## Calculated density and volume per atom of crystals that contain nitrogen

In this section I turn to 14 crystals that contain nitrogen. Their density and volume per atom, as listed below, come from calculations with PBE+D3(BJ) that I carried out in VASP 6.6.1. I have included the mean atomic mass for reference. It is taken from the formula, not computed. I should add that these calculations say nothing about whether each of these crystals can actually be made. Some are known only from calculations.

<table>
<tr><th>crystal</th><th>structure</th><th>density (g/cm³)</th><th>volume per atom (Å³)</th><th>mean atomic mass (u)</th></tr>
<tr><td>AlN</td><td>rock salt</td><td>4.15</td><td>8.20</td><td>20.5</td></tr>
<tr><td>B5SbN6</td><td>Amm2</td><td>3.42</td><td>10.52</td><td>21.7</td></tr>
<tr><td>GaB5Sb2N4</td><td>Amm2</td><td>4.63</td><td>12.64</td><td>35.3</td></tr>
<tr><td>Ti2BrN2Cl</td><td>R3m</td><td>4.32</td><td>15.30</td><td>39.9</td></tr>
<tr><td>InB3As2N2</td><td>Imm2</td><td>4.49</td><td>15.01</td><td>40.6</td></tr>
<tr><td>ZnGeN2</td><td>P-6m2</td><td>5.32</td><td>12.95</td><td>41.5</td></tr>
<tr><td>InAlN2</td><td>Amm2</td><td>5.12</td><td>13.78</td><td>42.5</td></tr>
<tr><td>Al3In3P2N4</td><td>Amm2</td><td>4.66</td><td>16.13</td><td>45.3</td></tr>
<tr><td>AlGa3B4Sb4N4</td><td>P-6m2</td><td>5.04</td><td>16.95</td><td>51.4</td></tr>
<tr><td>InCuNCl</td><td>R3m</td><td>6.13</td><td>15.43</td><td>57.0</td></tr>
<tr><td>Hf2Ti2Br3N4Cl</td><td>Pm</td><td>5.66</td><td>19.16</td><td>65.3</td></tr>
<tr><td>InBSbN</td><td>P-6m2</td><td>5.66</td><td>19.17</td><td>65.3</td></tr>
<tr><td>NbWI2N2</td><td>Cm</td><td>8.56</td><td>18.06</td><td>93.1</td></tr>
<tr><td>In3Sb2N</td><td>Immm</td><td>7.39</td><td>22.54</td><td>100.3</td></tr>
</table>

On the whole, crystals with a higher density also have a higher mean atomic mass, although the rule is not without exceptions. Consider ZnGeN2 and Al3In3P2N4. The density is 5.32 g/cm³ for ZnGeN2 and 4.66 g/cm³ for Al3In3P2N4, so ZnGeN2 has the higher density. Its mean atomic mass, however, is lower: 41.5 u, as against 45.3 u. Although its atoms are heavier, Al3In3P2N4 is the less dense of the two because they take up more room, with a volume per atom of 16.13 Å³ against 12.95 Å³ for ZnGeN2. No crystal in the table exceeds NbWI2N2 in density (8.56 g/cm³), and none falls below B5SbN6 (3.42 g/cm³).